## Computed maximum shift of a host atom, outward shift of the neighbours and defect formation energy for point defects in crystals that contain cadmium

For 11 point defects in crystals that contain cadmium we calculated the maximum shift of a host atom, outward shift of the neighbours and defect formation energy with PET-MAD-S 1.6+D3(BJ), using UPET. The results are collected in the table below.

\begin{tabular}{lrrrrr}
\hline
crystal & crystal structure & defect & max. shift of a host atom (Å) & mean outward shift of neighbours (Å) & defect formation energy (eV) \\
\hline
CdS & R3m & S vacancy, −0.75\% biaxial strain in the (111) plane, cell of 31 atoms & 0.62 & -0.3 & 1.252 \\
ZnCd2HgS4 & P3m1 & S vacancy (next to 1 Cd and 3 Hg), cell of 31 atoms & 0.62 & -0.3 & 1.723 \\
CdHgSeS & P3m1 & Hg vacancy, cell of 35 atoms & 0.35 & -0.3 & 2.039 \\
CdHg3Te4 & R3m & Hg vacancy (site 1 of 3), cell of 31 atoms & 0.31 & -0.3 & 1.494 \\
ZnCdSeS & P3m1 & Se vacancy, cell of 35 atoms & 1.16 & -0.2 & 3.932 \\
Cd4Hg2Se5S & Cm & Cd vacancy (site 3 of 4), cell of 35 atoms & 0.30 & -0.2 & 3.260 \\
ZnCdTe2 & Cm & Te vacancy (site 4 of 4), cell of 31 atoms & 0.93 & -0.2 & 3.059 \\
Zn5CdTe6 & Cm & Te vacancy (site 3 of 6), cell of 23 atoms & 1.15 & -0.1 & 3.705 \\
CdHgI4 & P-4m2 & Hg-on-Cd antisite, cell of 24 atoms & 0.03 & 0.0 & 1.024 \\
ZnCd2HgTe4 & P3m1 & Cd-on-Zn antisite, cell of 32 atoms & 0.13 & 0.1 & -0.098 \\
Cd5HgTe6 & P3m1 & Te-on-Cd antisite (site 5 of 5), cell of 36 atoms & 0.32 & 0.2 & 2.555 \\
\hline
\end{tabular}

Sorting by defect formation energy and by maximum shift of a host atom gives broadly similar orders, since crystals with a higher defect formation energy tend to have a larger maximum shift of a host atom. When the Cd vacancy in Cd4Hg2Se5S and the S vacancy in CdS are compared, the tendency is reversed: the Cd vacancy in Cd4Hg2Se5S has the higher defect formation energy, 3.260 eV against 1.252 eV, yet its maximum shift of a host atom is smaller, 0.30 Å against 0.62 Å. Splitting the table by whether the crystals contain mercury gives a mean defect formation energy of 1.714 eV for those 7 crystals and 2.987 eV for the rest. The highest defect formation energy in the table belongs to the Se vacancy in ZnCdSeS, and the lowest defect formation energy belongs to the Cd-on-Zn antisite in ZnCd2HgTe4.